Below are the maximum atomic spin moment and ionisation energy of 9 films that contain oxygen. All values come from calculations with HSE06 in the unnamed plane-wave code. Before these calculations, all structures were relaxed with r2SCAN.

| crystal | crystal structure | film | max. spin moment of an atom (μB) | ionisation energy (eV) |
|---|---|---|---|---|
| Nb2Cu3O8(010) | P-1 | 4.8 Å | 0.751 | 9.407 |
| VO2(110) | P4_2/mnm | 6.4 Å | 0.876 | 7.121 |
| CaVO3(100) | Pnma | 10.6 Å | 1.431 | 4.864 |
| Ba3IrO6(010) | C2/m | 12.0 Å | 1.451 | 4.813 |
| Mg4NiO5(100) | C2/m | 17.1 Å | 1.728 | 4.083 |
| TaCrO4(110) | I4_1md | 9.3 Å | 2.418 | 8.091 |
| Ba2FeBiO6(110) | Fm-3m | 5.8 Å | 2.479 | 6.405 |
| Sr2FeO3(001) | Immm | 12.4 Å | 3.529 | 2.391 |
| Sr2FeCuSO3(100) | P4/nmm | 7.7 Å | 4.048 | 4.018 |

In general, a larger maximum atomic spin moment goes with a lower ionisation energy in this table. With a maximum atomic spin moment of 2.418 μB, TaCrO4(110) exceeds CaVO3(100) (1.431 μB) in this respect, yet the ionisation energy of TaCrO4(110), 8.091 eV, is higher than that of CaVO3(100), 4.864 eV. Another exception is Ba2FeBiO6(110) compared with Ba3IrO6(010). Although the maximum atomic spin moment of Ba2FeBiO6(110) is larger (2.479 μB versus 1.451 μB), its ionisation energy (6.405 eV) is higher than that of Ba3IrO6(010) (4.813 eV). Among these crystals, Nb2Cu3O8(010) has the highest ionisation energy, at 9.407 eV, while Sr2FeO3(001) has the lowest, at 2.391 eV.